Using VASP 6.6.1 with PBE, the density and volume per atom of 9 crystals that contain gallium were calculated, and they are listed in the following table. The mean atomic mass in the table is not a calculated result but follows directly from the formula.

```
crystal          structure  density (g/cm³)  volume per atom (Å³)  mean atomic mass (u)
NbGa2N2             P4/mmm              4.5                  19.3                  52.1
Ga2SeS3             I4/mmm              4.6                  19.1                  52.4
AlGa2As3              P3m1              4.6                  23.7                  65.2
GaInTe3               R-3m              5.0                  37.5                 113.5
GaSn4S3             P4/mmm              5.4                  24.7                  80.1
GaSb3                P-6m2              5.8                  30.9                 108.8
Ga2AsN                R-3m              6.5                  14.7                  57.1
GaPtSe3   cubic perovskite              6.5                  25.5                 100.3
Ga3W                P4/mmm              8.6                  19.1                  98.3
```

As a tendency, the mean atomic mass increases with the volume per atom, so crystals with a larger volume per atom mostly show a higher mean atomic mass. The tendency does not hold for NbGa2N2 and Ga2AsN. Although the volume per atom of NbGa2N2 is larger (19.3 Å³ against 14.7 Å³), its mean atomic mass is lower (52.1 u against 57.1 u). The volume per atom ranges from 14.7 Å³ for Ga2AsN to 37.5 Å³ for GaInTe3.